The table below lists the density and volume per atom of 12 crystals of space group I4mm that contain selenium. All values were calculated with PBEsol in VASP 6.6.1.

| crystal | density (g/cm³) | volume per atom (Å³) |
|---|---|---|
| Ni6SiSe2 | 7.90 | 12.576 |
| Ta4Se3SN4 | 10.82 | 13.416 |
| Th4Se3SO4 | 9.52 | 18.326 |
| Mg4PbSe2S3 | 4.34 | 21.358 |
| Cd4PbSe2S3 | 6.84 | 22.119 |
| Hg4PbSe2S3 | 9.29 | 22.598 |
| Ge4PbTe2Se3 | 6.45 | 25.479 |
| Pb3TeSeS | 8.10 | 29.387 |
| SnPb2TeSe2 | 7.66 | 29.578 |
| VMoSe5 | 3.69 | 34.871 |
| WSiSe5 | 3.48 | 41.380 |
| TaSbSe5 | 3.70 | 44.705 |

- Of the crystals listed, Ta4Se3SN4 has the highest density, at 10.82 g/cm³, and WSiSe5 has the lowest density, at 3.48 g/cm³.
- The volume per atom and the density tend to run in opposite directions here. Where the volume per atom is larger, the density is mostly lower.
- One exception is Pb3TeSeS. Its volume per atom is larger than that of Mg4PbSe2S3 (29.387 Å³ against 21.358 Å³), yet its density is higher (8.10 g/cm³ against 4.34 g/cm³).
- Pb3TeSeS has more volume per atom than Mg4PbSe2S3 and is still denser. The heavier atoms of Pb3TeSeS, with a mean mass of 143.37 u compared with 55.85 u, account for this, since density is mean atomic mass divided by volume per atom.
- Th4Se3SO4 and Ni6SiSe2 likewise go against the tendency. Of the two, Th4Se3SO4 has the larger volume per atom (18.326 Å³, compared with 12.576 Å³ for Ni6SiSe2), and still its density of 9.52 g/cm³ is higher than the 7.90 g/cm³ of Ni6SiSe2.

The calculations say nothing about whether each of these crystals can actually be made, and some of them exist only on paper.